The table below lists the defect formation energy and gap between filled and empty levels of 7 point defects in crystals that contain oxygen, calculated at the PBE level with Quantum ESPRESSO 7.5.

```
crystal   crystal structure                                                                     defect  defect formation energy (eV)  gap between filled and empty levels (eV)
CaV2O6                 C2/m                                  O vacancy (site 3 of 3), cell of 26 atoms                           4.2                                     0.128
La2O3                 P-3m1  Li interstitial, +1% biaxial strain in the (0001) plane, cell of 31 atoms                           1.6                                     0.000
MgCr2O4              spinel                                        Cr-on-Mg antisite, cell of 28 atoms                           3.5                                     0.000
Mg2GeO4               P-3m1                                 Mg vacancy (site 2 of 2), cell of 27 atoms                           9.9                                     0.000
GaInO3             P6_3/mmc                                               In vacancy, cell of 29 atoms                           8.6                                     0.000
LaCrO3                 R-3c                                          Li interstitial, cell of 31 atoms                           2.6                                     0.000
K2TaNbO6             P4/mmm                                           H interstitial, cell of 31 atoms                           0.7                                     0.000
```

The gap between filled and empty levels shows no clear dependence on the defect formation energy in these results. Of the crystals listed, the Mg vacancy in Mg2GeO4 has the highest defect formation energy (9.9 eV) and the H interstitial in K2TaNbO6 the lowest (0.7 eV).

The defects are neutral, and their energies are for atoms exchanged with the pure elements.